**Crystals of three elements: density of states near the Fermi level, density and mean nearest-neighbour distance**

Each row of the table is one of 10 crystals of three elements, and the columns give the density of states near the Fermi level, density and mean nearest-neighbour distance. All values come from calculations with PBEsol, run in VASP 6.6.1.

```
crystal  structure  DOS within 0.2 eV of the Fermi level (states/eV per atom)  density (g/cm³)  mean nearest-neighbour distance (Å)
TiGaO3         R-3                                                        0.6              5.4                               1.9425
Mg2WB6      P6/mmm                                                        0.2              6.0                               1.9696
NbW4C5       P-6m2                                                        0.3             14.1                               2.1891
Co6HgSn       R-3m                                                        1.4             11.0                               2.5102
AlCo2Rh       Pmmm                                                        1.4              8.7                               2.5246
AlGaPt        R-3m                                                        0.4              9.4                               2.5393
Al2CuAg       Pmm2                                                        0.2              6.3                               2.6470
LiInPt2     P4/mmm                                                        0.3             13.9                               2.7545
MgCdSi       I-4m2                                                        0.5              4.2                               2.7864
TiTaAl2       Cmmm                                                        0.6              7.3                               2.7982
```

The mean nearest-neighbour distance does not follow the density in any clear way here. Of all crystals in the table, NbW4C5 has the highest density (14.1 g/cm³) and MgCdSi the lowest (4.2 g/cm³). The density hardly separates NbW4C5 (14.1 g/cm³) from LiInPt2 (13.9 g/cm³), whereas the mean nearest-neighbour distance does: 2.1891 Å for NbW4C5 and 2.7545 Å for LiInPt2.